Single layers that contain tellurium: mean nearest-neighbour distance, ionisation energy, effective electron mass and minimum direct gap

The table covers 10 single layers that contain tellurium. Their mean nearest-neighbour distance, ionisation energy, effective electron mass and minimum direct gap were not measured but calculated, using r2SCAN+D3(BJ) as implemented in the unnamed code.

| crystal | mean nearest-neighbour distance (Å) | ionisation energy (eV) | electron mass (mₑ) | minimum direct gap (eV) |
|---|---|---|---|---|
| As2Te2S | 2.7521 | 5.01 | 0.10 | 1.18 |
| Bi2Te3 | 3.0947 | 5.55 | 0.10 | 1.53 |
| Sb2Te3 | 3.0248 | 5.08 | 0.11 | 1.09 |
| GeBiTe3 | 2.6668 | 5.45 | 0.13 | 1.73 |
| SiBiTe3 | 2.6051 | 5.50 | 0.15 | 2.02 |
| TiGeTe6 | 2.7816 | 4.91 | 0.15 | 0.61 |
| GaTeCl | 2.3251 | 6.84 | 0.31 | 2.90 |
| YSiTe3 | 2.5924 | 5.94 | 0.39 | 1.45 |
| ZrHf2Te2S4 | 2.6167 | 5.85 | 0.45 | 1.44 |
| CdMoTeO6 | 1.8598 | 8.30 | 1.06 | 3.71 |

A larger mean nearest-neighbour distance tended to go with a smaller effective electron mass in this table. ZrHf2Te2S4 and GaTeCl did not fit this. The mean nearest-neighbour distance of ZrHf2Te2S4 was larger (2.6167 Å against 2.3251 Å), but its effective electron mass, 0.45 mₑ, was larger than the 0.31 mₑ of GaTeCl.